Calculated density of states near the Fermi level, density and volume per atom of crystals of space group Amm2

For 9 crystals of space group Amm2 we ran LDA calculations in SIESTA. The table shows the resulting density of states near the Fermi level, density and volume per atom. The mean atomic mass column is not computed by the method. It is fixed by the formula of each crystal. LDA usually gives volumes slightly smaller than measured ones, and so densities slightly too high.

| crystal | DOS within 0.2 eV of the Fermi level (states/eV per atom) | mean atomic mass (u) | density (g/cm³) | volume per atom (Å³) |
|---|---|---|---|---|
| V3CN2 | 0.29 | 32.1 | 5.86 | 9.108 |
| Ni2Ru | 1.46 | 72.8 | 10.78 | 11.213 |
| TiWO5 | 0.09 | 44.5 | 5.85 | 12.647 |
| Nb2Al3CuRu4 | 0.52 | 73.5 | 8.77 | 13.902 |
| TiTaSi4 | 0.42 | 56.9 | 6.76 | 13.973 |
| HfTiSi4 | 0.22 | 56.4 | 6.41 | 14.615 |
| Cu3Au3Sn2 | 0.26 | 127.4 | 13.22 | 16.003 |
| TaCuS3 | 0.41 | 68.1 | 6.75 | 16.764 |
| LiTaS3 | 0.02 | 56.8 | 4.37 | 21.600 |

Among these crystals, Ni2Ru has the highest density of states near the Fermi level (1.46 states/eV per atom) and LiTaS3 the lowest (0.02 states/eV per atom). On the whole, a higher density of states near the Fermi level goes with a higher density in this table. Expect some exceptions. Not every pair follows this. For TiTaSi4 the density of states near the Fermi level is 0.42 states/eV per atom and the density is 6.76 g/cm³. For Cu3Au3Sn2 they are 0.26 states/eV per atom and 13.22 g/cm³. So the higher density of states near the Fermi level here comes with the lower density.